Here we look at 10 crystals of space group Amm2 that contain antimony. Their lattice parameter b and volume per atom were calculated with PBE+D3(BJ) in CP2K 2026.2 and are given in the table.

```
crystal       b (Å)  volume per atom (Å³)
Al2In2Sb3As  8.8572                  30.4
Ga3InSb3As   8.6859                  29.1
Ga4Sb3As     8.5517                  27.7
Ga3InSb4     8.8716                  30.8
B4Sb3As      7.2658                  17.0
GaIn3Sb4     9.1642                  33.8
Ga2In2Sb3As  8.8560                  30.6
Ga3InSb2As2  8.5584                  27.6
Al4Sb3As     8.5518                  27.6
In4Sb3As     9.1422                  33.7
```

The volume per atom and the lattice parameter b mostly rise together here. Ga4Sb3As and Ga3InSb2As2 go against this. Although Ga4Sb3As has the larger volume per atom of the two, 27.7 Å³ against 27.6 Å³, its lattice parameter b is smaller, 8.5517 Å against 8.5584 Å.